Crystals that contain oxygen, bulk modulus, Young's modulus and transverse speed of sound

The table lists bulk modulus, Young's modulus and transverse speed of sound for 16 crystals that contain oxygen, all computed with SevenNet-0+D3(BJ) in SevenNet 0.13.0.

| crystal | structure | bulk modulus (GPa) | Young's modulus (GPa) | transverse speed of sound (km/s) |
|---|---|---|---|---|
| Hg3PBrO4 | P2_13 | 36.26 | 16 | 0.82 |
| Rb3KNi2O4 | Amm2 | 27.54 | 32 | 1.83 |
| GaInCu2O4 | Pmma | 143.31 | 100 | 2.41 |
| Zn2GeSnO6 | R3 | 160.36 | 108 | 2.47 |
| La2SiGeO7 | Cm | 104.54 | 82 | 2.49 |
| Na2AsPH8O10 | Pm | 35.86 | 42 | 2.56 |
| MgZnSn2O6 | Pm | 156.15 | 117 | 2.69 |
| Zr3HfO8 | C2/c | 163.22 | 149 | 2.79 |
| MgHf2O5 | Cmcm | 144.73 | 156 | 2.86 |
| KTaO3 | Cmmm | 131.14 | 161 | 3.08 |
| TaGaO4 | P2/c | 194.24 | 209 | 3.13 |
| KLaHf2O6 | Pmm2 | 152.07 | 208 | 3.29 |
| AlInO3 | C2/m | 145.43 | 160 | 3.40 |
| Hf2SiSnO8 | Cmm2 | 224.23 | 269 | 3.65 |
| HfSi2SnO8 | I-4m2 | 209.63 | 248 | 3.95 |
| Si3SnO8 | P2 | 233.49 | 322 | 4.93 |

A higher bulk modulus usually goes with a higher Young's modulus. Zn2GeSnO6 and KTaO3 go against this: Zn2GeSnO6 has the higher bulk modulus (160.36 GPa vs 131.14 GPa), yet its Young's modulus is lower (108 GPa vs 161 GPa).